The volume per atom, net spin moment per atom outside the frozen 4f shells and formation energy of crystals of space group P6_3/mmc

Each row of the table is one of 8 crystals of space group P6_3/mmc. The columns give the volume per atom, net spin moment per atom outside the frozen 4f shells and formation energy from PBE calculations. VASP was used for all of them.

| crystal | volume per atom (Å³) | net moment per atom, without frozen 4f (μB) | formation energy (eV/atom) |
|---|---|---|---|
| Er3Y7In3Fe | 28.1 | 0.0 | -0.28 |
| Ho9VRe3Pb | 24.9 | 0.0 | -0.04 |
| Tb2NiAs2 | 21.0 | 0.0 | -1.25 |
| Dy3Ni3Ir2 | 17.6 | 0.0 | -0.55 |
| Sm2CrFe3 | 16.8 | 0.4 | 0.13 |
| TmCrSi3 | 16.2 | 0.3 | -0.42 |
| SmInFe5 | 15.6 | 1.5 | -0.02 |
| TbMn9In2 | 14.9 | 0.4 | 0.15 |

A larger net spin moment per atom outside the frozen 4f shells usually means a smaller volume per atom in this table. The link is a tendency, not an exact one. One exception is Sm2CrFe3 against TmCrSi3. Sm2CrFe3 has the larger net spin moment per atom outside the frozen 4f shells (0.4 μB against 0.3 μB). Yet its volume per atom is larger: 16.8 Å³ against 16.2 Å³.